For 9 crystals that contain nitrogen, the mean nearest-neighbour distance, elastic constant C44 and elastic constant C13 given here were obtained from PET-OMAD-S calculations carried out with UPET.

```json
[
  {"crystal": "ZrHfCN", "structure": "P3m1", "mean nearest-neighbour distance (Å)": 2.2835, "C44 (GPa)": 20.0, "C13 (GPa)": 75},
  {"crystal": "Hf4CN2", "structure": "I-4m2", "mean nearest-neighbour distance (Å)": 2.2277, "C44 (GPa)": 113.8, "C13 (GPa)": 113},
  {"crystal": "NbMoCN", "structure": "P3m1", "mean nearest-neighbour distance (Å)": 2.1795, "C44 (GPa)": 193.6, "C13 (GPa)": 169},
  {"crystal": "LaAl2N3", "structure": "P-3m1", "mean nearest-neighbour distance (Å)": 2.1606, "C44 (GPa)": 69.5, "C13 (GPa)": 125},
  {"crystal": "TiTaNbN3", "structure": "P3m1", "mean nearest-neighbour distance (Å)": 2.1406, "C44 (GPa)": 187.6, "C13 (GPa)": 250},
  {"crystal": "AlCu2IN2", "structure": "I-4m2", "mean nearest-neighbour distance (Å)": 2.1259, "C44 (GPa)": 28.0, "C13 (GPa)": 89},
  {"crystal": "TiZnN2", "structure": "P3m1", "mean nearest-neighbour distance (Å)": 1.9725, "C44 (GPa)": 27.5, "C13 (GPa)": 113},
  {"crystal": "CdGeN2", "structure": "P3m1", "mean nearest-neighbour distance (Å)": 1.9220, "C44 (GPa)": 41.8, "C13 (GPa)": 89},
  {"crystal": "NaPN2", "structure": "I-42d", "mean nearest-neighbour distance (Å)": 1.8356, "C44 (GPa)": 116.4, "C13 (GPa)": 103}
]
```

Across these entries, the elastic constant C13 does not follow the mean nearest-neighbour distance in any recognizable way. At one end of the range stands ZrHfCN, whose mean nearest-neighbour distance of 2.2835 Å is the largest in the table, and at the other end NaPN2, with 1.8356 Å.